# Point defects in crystals that contain silicon: density of states near the Fermi level and outward shift of the neighbours

Listed below are 11 point defects in crystals that contain silicon together with their density of states near the Fermi level and outward shift of the neighbours. These values were obtained from calculations with PBE performed in the unnamed code.

| crystal | crystal structure | defect | DOS within 0.4 eV of the Fermi level (states/eV per atom) | mean outward shift of neighbours (Å) |
|---|---|---|---|---|
| SiGe2Pb | Pmn2_1 | Ge vacancy (next to 1 Pb and 3 Si), cell of 31 atoms | 0.30 | -0.454 |
| TiVCo2Si2 | Pmn2_1 | Si-on-Co antisite (site 2 of 2), cell of 24 atoms | 0.74 | 0.125 |
| SnGeSiC | R3m | Sn vacancy, cell of 27 atoms | 0.25 | 0.423 |
| Ti3WSi3Ge | Pm | Si vacancy (next to 4 Ge, 2 Si, 4 Ti and 2 W), cell of 31 atoms | 0.71 | -0.059 |
| Si3Ge3Sn2 | Pm | Ge-on-Sn antisite (site 1 of 2), cell of 32 atoms | 0.09 | -0.139 |
| NiSi | Pnma | Si-on-Ni antisite, cell of 32 atoms | 0.35 | 0.046 |
| Co2Ni2Si7Ge | Fmm2 | Si vacancy (site 3 of 5), cell of 23 atoms | 0.34 | -0.009 |
| Ni3PtSi4 | Pmc2_1 | Ni-on-Si antisite (site 3 of 4), cell of 32 atoms | 0.36 | 0.035 |
| Ti2SiGe | C2/m | Si-on-Ge antisite, +2.4% biaxial strain in the (001) plane, cell of 36 atoms | 0.61 | -0.047 |
| Pt8Si5Ge3 | Pm | Si vacancy (site 1 of 4), cell of 31 atoms | 0.27 | -0.001 |
| TiSi | Pnma | Ti vacancy, cell of 31 atoms | 0.50 | -0.089 |

The values in the table gave no indication that the density of states near the Fermi level depended on the outward shift of the neighbours in a systematic way. The outward shift of the neighbours ranged from -0.454 Å for the Ge vacancy in SiGe2Pb to 0.423 Å for the Sn vacancy in SnGeSiC.